For this report I calculated the band gap, mean nearest-neighbour distance and effective hole mass of 11 crystals that contain nitrogen, using LDA in CP2K, and the results are gathered in the table below.

| crystal | band gap (eV) | mean nearest-neighbour distance (Å) | hole mass (mₑ) |
|---|---|---|---|
| Sc4InN5 (R-3m) | 0.33 | 2.224 | 0.381 |
| Ga7As2P3N2 (Cm) | 0.43 | 2.178 | 0.130 |
| AlIn3N4 (Pc) | 0.54 | 2.005 | 0.292 |
| ScAlGaN3 (I4mm) | 0.64 | 2.015 | 0.311 |
| Al5BPN5 (P3m1) | 1.56 | 1.835 | 0.400 |
| ScInN2 (Pmn2_1) | 1.63 | 2.087 | 1.076 |
| GaN (zinc blende) | 1.82 | 1.939 | 0.362 |
| Al2GaB3N6 (Amm2) | 1.83 | 1.647 | 0.895 |
| AlGaB2N4 (Pmm2) | 2.21 | 1.673 | 0.916 |
| GaAl3N4 (Cm) | 3.77 | 1.880 | 0.680 |
| PNO (I2_12_12_1) | 5.07 | 1.573 | 1.853 |

Of the crystals in the table, Sc4InN5 has the largest mean nearest-neighbour distance (2.224 Å) and PNO has the smallest mean nearest-neighbour distance (1.573 Å). Broadly speaking, the band gap falls as the mean nearest-neighbour distance rises, though there are some exceptions. ScInN2 and AlIn3N4 are a case where the tendency fails, since ScInN2 has the larger mean nearest-neighbour distance (2.087 Å compared with 2.005 Å) but a band gap that is larger (1.63 eV compared with 0.54 eV).